# Crystals of three elements: net spin moments per atom

The table below lists the net spin moments per atom of 16 crystals of three elements, calculated with revPBE in SIESTA. The crystal structures used here had been relaxed beforehand with PBE. Mean atomic masses are listed for reference. They follow from the formulas rather than from the calculations.

```
crystal,structure,net moment per atom (μB),mean atomic mass (u)
LiNiO2,R-3m,0.25,24.4
TiVO4,Cmmm,0.17,27.1
Mn2AlB2,Cmmm,0.16,31.7
Fe3CoB4,Imm2,0.56,33.7
TiNbO4,Imm2,0.13,34.1
MnGa2O4,spinel,0.00,36.9
AlCo2Cu,P4/mmm,0.34,52.1
FeNiGe,P6_3/mmc,0.84,62.4
NiBiO3,R3c,0.18,63.1
CoNi6Pt,P4/mmm,0.80,75.8
CrAgSe2,R-3m,0.75,79.5
Fe5Pt2Ru,Cmmm,1.80,96.3
FeNiPt,P3m1,1.28,103.2
Co3Cu2Pt3,R3m,0.77,111.1
CoPd2Pt,Cm,0.74,116.7
FePdPt,P3m1,1.24,119.1
```

- As a rule, though with exceptions, a crystal whose net spin moment per atom is larger also has a higher mean atomic mass.
- Among the crystals that break the pattern are LiNiO2 and MnGa2O4, where a larger net spin moment per atom for LiNiO2 (0.25 μB against 0.00 μB) goes with a lower mean atomic mass (24.4 u against 36.9 u).
- Another departure from the trend appears with FeNiGe and CoPd2Pt. Although the net spin moment per atom of FeNiGe is larger (0.84 μB compared with 0.74 μB for CoPd2Pt), its mean atomic mass (62.4 u) is lower than that of CoPd2Pt (116.7 u).
- Separating out the 6 crystals that contain platinum gives a mean net spin moment per atom of 1.10 μB for that group and 0.34 μB for the remainder.
- The largest net spin moment per atom in the set belongs to Fe5Pt2Ru (1.80 μB), and the smallest belongs to MnGa2O4 (0.00 μB).